The table summarizes the outward shift of the neighbours and maximum shift of a host atom computed for 8 point defects in crystals that contain antimony, using the PET-OMat-S+D3(BJ) method as implemented in UPET 0.3.1.

```
crystal      crystal structure                                                       defect  mean outward shift of neighbours (Å)  max. shift of a host atom (Å)
Ti2InPt2Sb               I-42d                          In-on-Ti antisite, cell of 24 atoms                                   0.1                          0.109
InSb               zinc blende                                 Sb vacancy, cell of 31 atoms                                  −0.4                          0.593
In5Sb3As2                  R3m                   As vacancy (site 1 of 2), cell of 29 atoms                                  −0.2                          0.976
ZrCdSb2                   P3m1                   Sb vacancy (8-fold site), cell of 35 atoms                                  −0.3                          0.810
Ga5SbAsP3                  R3m                    P vacancy (site 2 of 3), cell of 29 atoms                                  −0.2                          0.417
Sb3AsTe3Se3                 Cm  Te-on-Se antisite (next to 3 As and 3 Sb), cell of 30 atoms                                   0.1                          0.266
Bi2SbTe3                  P3m1                   Te vacancy (site 3 of 6), cell of 35 atoms                                  −0.1                          0.204
SnBi2Sb2Te7              P-3m1                          Sn-on-Bi antisite, cell of 36 atoms                                   0.0                          0.054
```

The upper end of the maximum shift of a host atom range is occupied by the As vacancy in In5Sb3As2 (0.976 Å) and the lower end by the Sn-on-Bi antisite in SnBi2Sb2Te7 (0.054 Å). A broad inverse correlation between maximum shift of a host atom and outward shift of the neighbours is observed, with a larger maximum shift of a host atom mostly going together with a smaller outward shift of the neighbours.

One counterexample is found in the As vacancy in In5Sb3As2, whose maximum shift of a host atom is larger than that of the Sb vacancy in InSb (0.976 Å against 0.593 Å) while its outward shift of the neighbours is larger (−0.2 Å against −0.4 Å). The 3 crystals that contain tellurium show a mean maximum shift of a host atom of 0.175 Å, compared with 0.581 Å for the remaining ones.